The data set covers 19 crystals that contain lithium. Their density and mean nearest-neighbour distance are computed values, from SevenNet-l3i5 calculations run in SevenNet 0.13.0. Mean atomic mass depends only on the formula, so it is listed as given rather than computed.

| crystal | structure | mean atomic mass (u) | density (g/cm³) | mean nearest-neighbour distance (Å) |
|---|---|---|---|---|
| Na3Li2F5 | I4/mmm | 18 | 2.588 | 2.09 |
| LiCl | wurtzite | 21 | 1.662 | 2.39 |
| LiCl | zinc blende | 21 | 1.659 | 2.40 |
| NaLi2CuO2 | I4mm | 22 | 3.021 | 1.95 |
| LiMnPO4 | I-4 | 22 | 2.836 | 1.70 |
| Li2MgMn3O8 | R-3m | 24 | 3.793 | 1.95 |
| Li2Mn3CoO8 | R-3m | 26 | 4.261 | 1.95 |
| LiGaO2 | P3m1 | 27 | 4.049 | 1.85 |
| LiNbO3 | R3m | 30 | 3.783 | 1.92 |
| NaLiMn2S4 | Pmm2 | 34 | 3.126 | 2.46 |
| CsRbLi4Cl6 | C2/m | 38 | 2.582 | 2.59 |
| NaLiY2S4 | Cm | 42 | 3.211 | 2.69 |
| CaLiAlAg | F-43m | 45 | 3.762 | 2.97 |
| Li2GaPd | F-43m | 48 | 5.521 | 2.65 |
| Li3Hg | Fm-3m | 55 | 5.215 | 2.84 |
| LiPd | R-3m | 57 | 6.621 | 2.64 |
| Li2AuSn | F-43m | 82 | 7.808 | 2.83 |
| Li2PtSb | F-43m | 83 | 8.537 | 2.75 |
| LiBi | R-3m | 108 | 7.289 | 3.06 |

As a rule, though not without exception, a higher mean atomic mass is accompanied by a larger mean nearest-neighbour distance in this set. LiNbO3 and LiCl (zinc blende) go against this tendency. The mean atomic mass of LiNbO3 is higher (30 u compared with 21 u), but its mean nearest-neighbour distance, at 1.92 Å, is smaller than the 2.40 Å of LiCl (zinc blende). At 3.06 Å, the mean nearest-neighbour distance of LiBi is the largest in the table, whereas that of LiMnPO4, at 1.70 Å, is the smallest.